The following values of electron affinity, ionisation energy and minimum direct gap for 9 films with (110) faces that contain nitrogen are calculated, not measured. The calculations used LAK as implemented in VASP 6.6.1. The crystal structures were relaxed beforehand with PBE.

```json
[
  {"crystal": "Ga3B2N5(110)", "crystal structure": "–", "film": "8 Å, B at the surface", "electron affinity (eV)": 4.83, "ionisation energy (eV)": 6.3, "minimum direct gap (eV)": 1.878},
  {"crystal": "Ga3In2N5(110)", "crystal structure": "–", "film": "8 Å, In at the surface", "electron affinity (eV)": 4.49, "ionisation energy (eV)": 4.8, "minimum direct gap (eV)": 0.357},
  {"crystal": "NbNO(110)", "crystal structure": "I4_1md", "film": "5.6 Å", "electron affinity (eV)": 4.35, "ionisation energy (eV)": 6.6, "minimum direct gap (eV)": 2.289},
  {"crystal": "GaN(110)", "crystal structure": "zinc blende", "film": "4.8 Å", "electron affinity (eV)": 4.28, "ionisation energy (eV)": 5.8, "minimum direct gap (eV)": 1.996},
  {"crystal": "Al2Ga3N5(110)", "crystal structure": "–", "film": "8 Å, Al at the surface", "electron affinity (eV)": 3.63, "ionisation energy (eV)": 5.6, "minimum direct gap (eV)": 2.401},
  {"crystal": "YScInN3(110)", "crystal structure": "–", "film": "10 Å, Y at the surface", "electron affinity (eV)": 2.75, "ionisation energy (eV)": 3.9, "minimum direct gap (eV)": 1.180},
  {"crystal": "MgHfN2(110)", "crystal structure": "I-42d", "film": "8.6 Å", "electron affinity (eV)": 2.74, "ionisation energy (eV)": 4.2, "minimum direct gap (eV)": 1.454},
  {"crystal": "LaYSc2In2N6(110)", "crystal structure": "–", "film": "10 Å, La at the surface", "electron affinity (eV)": 2.21, "ionisation energy (eV)": 3.0, "minimum direct gap (eV)": 0.866},
  {"crystal": "LiSi2N3(110)", "crystal structure": "Cmc2_1", "film": "13.8 Å", "electron affinity (eV)": 1.48, "ionisation energy (eV)": 5.8, "minimum direct gap (eV)": 4.500}
]
```

The minimum direct gap ranges from 0.357 eV for Ga3In2N5(110) to 4.500 eV for LiSi2N3(110). On the whole, the minimum direct gap tends to be larger where the ionisation energy is higher.

Ga3B2N5(110) and Al2Ga3N5(110) run against this trend. The ionisation energy of Ga3B2N5(110) is higher (6.3 eV versus 5.6 eV), while its minimum direct gap is smaller (1.878 eV versus 2.401 eV). Another exception is Ga3In2N5(110), whose ionisation energy of 4.8 eV is higher than the 3.9 eV of YScInN3(110), while its minimum direct gap of 0.357 eV is nonetheless smaller than that of YScInN3(110), which is 1.180 eV.